We calculated the birefringence, maximum zone-centre phonon frequency without LO shift and density of 10 crystals that contain lithium with PBE, using VASP. The values are collected below.

| crystal | structure | birefringence, extraordinary less ordinary index | max. phonon at Γ, no LO shift (cm⁻¹) | density (g/cm³) |
|---|---|---|---|---|
| LiMgN | half-Heusler | 0.0000 | 482.75 | 2.4 |
| NaLiSe | half-Heusler | 0.0000 | 235.20 | 2.6 |
| LiAlO2 | P6_3/mmc | -0.0869 | 947.55 | 2.7 |
| Na3LiI4 | P-43m | 0.0000 | 252.38 | 2.9 |
| Li6CdO4 | P4_2/nmc | -0.0569 | 640.28 | 3.3 |
| Li3Sb | Fm-3m | 0.0000 | 332.47 | 3.4 |
| NaLiTe | P4/nmm | -0.0553 | 351.87 | 3.4 |
| CsLiICl | R3m | 0.0135 | 217.33 | 3.5 |
| KLi4Ag3S4 | P-43m | 0.0000 | 323.52 | 3.6 |
| LiLaSO | P4/nmm | -0.0796 | 499.40 | 4.5 |

Across the table the birefringence ranges from -0.0869 for LiAlO2 to 0.0135 for CsLiICl. Crystals with a higher birefringence mostly have a lower maximum zone-centre phonon frequency without LO shift. An exception appears with LiMgN, whose birefringence of 0.0000 exceeds that of NaLiTe (-0.0553). Its maximum zone-centre phonon frequency without LO shift, 482.75 cm⁻¹, is nevertheless higher than that of NaLiTe, 351.87 cm⁻¹. The mean birefringence is -0.0745 for the 3 crystals that contain oxygen and -0.0060 for all others.

With PBE, calculated volumes usually come out slightly large. The densities are correspondingly slightly low.